**Calculated formation energy and mean nearest-neighbour distance of crystals that contain strontium**

The table lists the formation energy and mean nearest-neighbour distance of 8 crystals that contain strontium, calculated with SevenNet-0 in SevenNet. The mean atomic mass was obtained from the formula of each crystal, not calculated.

| crystal | structure | formation energy (eV/atom) | mean atomic mass (u) | mean nearest-neighbour distance (Å) |
|---|---|---|---|---|
| SrTiO3 | P6_3/mmc | -3.15 | 36.70 | 2.098 |
| SrCaRu2O6 | Amm2 | -1.79 | 42.58 | 2.111 |
| SrLi2Ta2O7 | I4/mmm | -2.84 | 47.95 | 2.053 |
| Sr2RuSnO6 | I4/m | -1.98 | 49.10 | 2.146 |
| Sr4Zr3HfO12 | P4/m | -3.30 | 49.73 | 2.207 |
| SrRu2SnO6 | Fm-3m | -1.31 | 50.45 | 2.150 |
| Ba3SrZr2O8 | Amm2 | -3.08 | 57.86 | 2.258 |
| Sr3SiO | Pnma | -1.35 | 61.39 | 2.701 |

SrLi2Ta2O7 sits at the bottom of the mean nearest-neighbour distance range with 2.053 Å, and Sr3SiO at the top with 2.701 Å. The mean nearest-neighbour distance is usually larger where the mean atomic mass is higher. Compared with SrTiO3, SrLi2Ta2O7 has a higher mean atomic mass (47.95 u versus 36.70 u) and yet a smaller mean nearest-neighbour distance (2.053 Å versus 2.098 Å).